# Results for crystals with the rock-salt structure: elastic constant C44, maximum zone-centre phonon frequency without LO shift, mean nearest-neighbour distance and bulk modulus

The table below gives the elastic constant C44, maximum zone-centre phonon frequency without LO shift, mean nearest-neighbour distance and bulk modulus of 13 crystals with the rock-salt structure, all calculated with LDA in Quantum ESPRESSO.

\begin{tabular}{lrrrr}
\hline
crystal & C44 (GPa) & max. phonon at Γ, no LO shift (cm⁻¹) & mean nearest-neighbour distance (Å) & bulk modulus (GPa) \\
\hline
ScN & 175.46 & 320 & 2.21 & 229.11 \\
ZnO & 89.06 & 252 & 2.11 & 209.08 \\
MgO & 152.51 & 410 & 2.08 & 172.91 \\
CaO & 79.78 & 292 & 2.35 & 129.07 \\
YS & 26.49 & 309 & 2.71 & 111.34 \\
SrO & 55.92 & 218 & 2.53 & 105.02 \\
ScAs & 43.11 & 258 & 2.68 & 99.95 \\
BaO & 34.37 & 107 & 2.73 & 86.19 \\
MgSe & 45.52 & 197 & 2.70 & 69.43 \\
SnS & 20.39 & 55 & 2.85 & 66.04 \\
SrS & 26.81 & 194 & 2.95 & 58.65 \\
CaSe & 28.65 & 191 & 2.90 & 57.49 \\
LiI & 16.88 & 171 & 2.90 & 25.92 \\
\hline
\end{tabular}

The bulk modulus is highest for ScN, at 229.11 GPa, and lowest for LiI, at 25.92 GPa. There is a general tendency for the mean nearest-neighbour distance to be smaller where the bulk modulus is higher.

ScN goes against this: its bulk modulus is higher than that of MgO (229.11 GPa against 172.91 GPa), yet its mean nearest-neighbour distance is larger (2.21 Å against 2.08 Å). Likewise, YS has a bulk modulus of 111.34 GPa and ScAs one of 99.95 GPa, so the bulk modulus of YS is higher. Even so, the mean nearest-neighbour distance of YS (2.71 Å) is larger than that of ScAs (2.68 Å). Going down the group in the series MgO 172.91 GPa, CaO 129.07 GPa, SrO 105.02 GPa, BaO 86.19 GPa, the bulk modulus falls at every step.